**Crystals of three elements: calculated minimum optical phonon frequency, mean nearest-neighbour distance and maximum zone-centre phonon frequency without LO shift**

Calculations with PET-OMat-S, carried out in UPET, provide the minimum optical phonon frequency, mean nearest-neighbour distance and maximum zone-centre phonon frequency without LO shift of the 10 crystals of three elements listed below.

| crystal | structure | min. optical phonon at Γ (cm⁻¹) | mean nearest-neighbour distance (Å) | max. phonon at Γ, no LO shift (cm⁻¹) |
|---|---|---|---|---|
| CsYCd8 | C2/m | 23 | 3.0446 | 144 |
| NbZn2Fe | P4/mmm | 128 | 2.6582 | 244 |
| Zn4TeS3 | P3m1 | 41 | 2.3891 | 317 |
| Hf3Ti2Ge3 | P6_3/mcm | 74 | 2.7106 | 319 |
| HfTi3S8 | I-42m | -97 | 2.3780 | 401 |
| AlGa7P8 | P-4m2 | 54 | 2.3834 | 451 |
| BeCuP | P4/nmm | -51 | 2.2566 | 532 |
| ScNbO4 | P-4m2 | -130 | 2.0271 | 629 |
| ZrSiN2 | Pmmn | -447 | 1.9756 | 734 |
| MnSiO4 | Cmmm | 132 | 1.8197 | 812 |

Of the crystals in the table, CsYCd8 has the largest mean nearest-neighbour distance, at 3.0446 Å, and MnSiO4 has the smallest, at 1.8197 Å. The maximum zone-centre phonon frequency without LO shift tends to decrease as the mean nearest-neighbour distance increases. Crystals whose mean nearest-neighbour distance is larger mostly show a lower maximum zone-centre phonon frequency without LO shift. One exception is Hf3Ti2Ge3, compared with NbZn2Fe. Although the mean nearest-neighbour distance of Hf3Ti2Ge3 is larger (2.7106 Å against 2.6582 Å), its maximum zone-centre phonon frequency without LO shift (319 cm⁻¹) is higher than that of NbZn2Fe (244 cm⁻¹). For clarity, imaginary phonon frequencies are listed in the table as negative numbers. Any such entry indicates that the structure is unstable in this form.